# Maximum shift of a host atom and defect formation energy in gallium interstitials

This table covers 14 gallium interstitials. Its columns give the maximum shift of a host atom and defect formation energy. The numbers come from PET-OMat-S calculations run in UPET.

| crystal | crystal structure | defect | max. shift of a host atom (Å) | defect formation energy (eV) |
|---|---|---|---|---|
| Ga2SbAs | P3m1 | Ga interstitial, cell of 37 atoms | 0.1 | 1.2 |
| Ga2Se3 | Cc | Ga interstitial, cell of 31 atoms | 1.0 | 2.8 |
| GaP | wurtzite | Ga interstitial, cell of 37 atoms | 0.1 | 2.4 |
| GaInN2 | P3m1 | Ga interstitial, cell of 37 atoms | 0.2 | 5.0 |
| Ga4As3P | Pmm2 | Ga interstitial, cell of 33 atoms | 0.2 | 2.4 |
| TiGa5Co | P4/mmm | Ga interstitial, cell of 29 atoms | 0.2 | 2.3 |
| Al5GaAs3P2N | Cm | Ga interstitial, cell of 37 atoms | 1.1 | 1.2 |
| AlGaIn2O6 | P-6m2 | Ga interstitial, cell of 31 atoms | 1.1 | 4.0 |
| GaN | wurtzite | Ga interstitial, +0.75% biaxial strain in the (0001) plane, cell of 37 atoms | 0.2 | 8.8 |
| Hf5Ga3 | P6_3/mcm | Ga interstitial, cell of 33 atoms | 0.2 | 0.1 |
| AlGaIn2P4 | Pmm2 | Ga interstitial, cell of 33 atoms | 0.1 | 2.4 |
| Ga3Sb2As | P3m1 | Ga interstitial, cell of 25 atoms | 0.1 | 1.4 |
| Ga2TeS2 | I4_1md | Ga interstitial, cell of 31 atoms | 0.7 | 1.1 |
| GaIn2N3 | P3m1 | Ga interstitial, cell of 37 atoms | 1.3 | 3.4 |

The defect formation energy is highest for the Ga interstitial in GaN. Its value is 8.8 eV. The defect formation energy is lowest for the Ga interstitial in Hf5Ga3. Its value is 0.1 eV. We looked for a connection between the defect formation energy and the maximum shift of a host atom. In this table, none is clearly visible. Now split the table into two groups. 4 crystals contain nitrogen. Their mean defect formation energy is 4.6 eV. The remaining crystals have a mean defect formation energy of 2.0 eV. Two points about the defects. They carry no charge. Their energies are for atoms exchanged with the pure elements.